**Selected sheets that contain selenium: calculated electron affinity, band gap and ionisation energy**

The 15 sheets that contain selenium below are listed with their electron affinity, band gap and ionisation energy, computed by HSEsol in VASP. All calculations use structures previously relaxed with PBEsol.

| crystal | electron affinity (eV) | band gap (eV) | ionisation energy (eV) |
|---|---|---|---|
| Ga2SeS | 3.521 | 3.06 | 6.6 |
| WMoSe4 | 3.619 | 2.05 | 5.7 |
| Al2SeS | 3.859 | 2.77 | 6.6 |
| As2Te2Se | 4.052 | 1.18 | 5.2 |
| In2SeS | 4.143 | 2.60 | 6.7 |
| Sc2TeSe2 | 4.377 | 1.73 | 6.1 |
| PtSnSe4 | 4.562 | 1.52 | 6.1 |
| PtSnTeSeS2 | 4.638 | 0.81 | 5.4 |
| Bi2TeSe2 | 4.768 | 1.60 | 6.4 |
| In2Sb6Te5Se6S | 4.783 | 0.89 | 5.7 |
| ZrPtSnSe6 | 4.854 | 1.36 | 6.2 |
| HfSe2 | 4.894 | 1.12 | 6.0 |
| Zr2Hf2TeSe3S4 | 5.163 | 0.62 | 5.8 |
| ZrHfSe2S2 | 5.177 | 1.08 | 6.3 |
| ZrHfSnSe6 | 5.608 | 0.70 | 6.3 |

The table shows a broad inverse relation between electron affinity and band gap: a larger electron affinity usually accompanies a smaller band gap. Counter to this, Bi2TeSe2 combines a larger electron affinity than As2Te2Se (4.768 eV against 4.052 eV) with a larger band gap (1.60 eV against 1.18 eV). Crystals that contain hafnium (4 in the table) average 5.210 eV in electron affinity, against 4.289 eV for the others. The electron affinity ranges from 3.521 eV for Ga2SeS to 5.608 eV for ZrHfSnSe6.